For 17 crystals that contain oxygen, we calculated the maximum atomic spin moments with r2SCAN, using VASP. The results are given below. Structural relaxation had been carried out with PBE before the present calculations. Unlike the other columns, the mean atomic mass is derived from the formula rather than calculated. Whether each of these crystals can be synthesised is not established by such calculations. Some of them exist only on paper.

```
crystal             max. spin moment of an atom (μB)  mean atomic mass (u)
La2AlRuO6 (P4/mmm)                             0.772                    50
HfTiTaNbO8 (Cmm2)                              0.801                    52
MoSiO4 (Cmmm)                                  1.144                    31
Sr2TiRuO6 (P4/mbm)                             1.466                    42
NbV3O8 (P2/m)                                  1.549                    31
Sr3ZrRuO7 (I4mm)                               1.593                    47
Sr3HfRuO7 (I4mm)                               1.599                    55
TiNbVO6 (Cm)                                   1.731                    32
NbVO4 (I-4m2)                                  1.805                    35
V2O3 (R-3c)                                    1.883                    30
CrBiPO (P4/nmm)                                2.476                    77
CoRh2O4 (spinel)                               2.574                    47
SrNbCrGeO6 (F-43m)                             2.740                    40
YCrO3 (R-3c)                                   2.759                    38
TaV4CrO12 (Cmmm)                               2.789                    35
FeI3O9 (P6_3)                                  4.126                    45
DyBi2ClO4 (P4/mmm)                             4.840                    85
```

Ordering the crystals by maximum atomic spin moment does not produce a recognizable trend in the mean atomic mass. Separating the 4 crystals that contain ruthenium from the rest gives a mean maximum atomic spin moment of 1.357 μB for this group and 2.401 μB for the remainder.